## Work function, surface energy and density of states near the Fermi level across films that contain indium

For 8 films that contain indium I calculated the work function, surface energy and density of states near the Fermi level with PBE, using VASP, and collected the results below.

\begin{tabular}{lrrrrr}
\hline
crystal & crystal structure & film & work function (eV) & surface energy (J/m²) & DOS within 0.2 eV of the Fermi level (states/eV per atom) \\
\hline
In3Ag2(10-10) & P-3m1 & 8.3 Å & 3.998 & 0.514 & 0.393 \\
Al2In(10-10) & CdI2 type & 10.6 Å & 4.044 & 0.344 & 0.430 \\
MgIn5(10-10) & P-62m & 10.1 Å & 3.944 & 0.351 & 0.487 \\
In2Au(111) & antifluorite & 11.6 Å & 3.966 & 0.494 & 0.497 \\
InTl(11-20) & R-3m & 7.0 Å & 3.711 & 0.284 & 0.509 \\
InSn(110) & P4/mmm & 11.7 Å & 3.994 & 0.399 & 0.518 \\
YInAg(110) & I4mm & 9.9 Å & 3.501 & 0.657 & 0.649 \\
Sc4GaIn(11-20) & P-6m2 & 5.0 Å & 3.460 & 1.098 & 1.860 \\
\hline
\end{tabular}

Crystals with a higher density of states near the Fermi level mostly have a smaller work function, though not in every case. InSn(110) and MgIn5(10-10) go against this. InSn(110) has the higher density of states near the Fermi level of the two (0.518 states/eV per atom against 0.487 states/eV per atom), yet its work function is larger: 3.994 eV against 3.944 eV.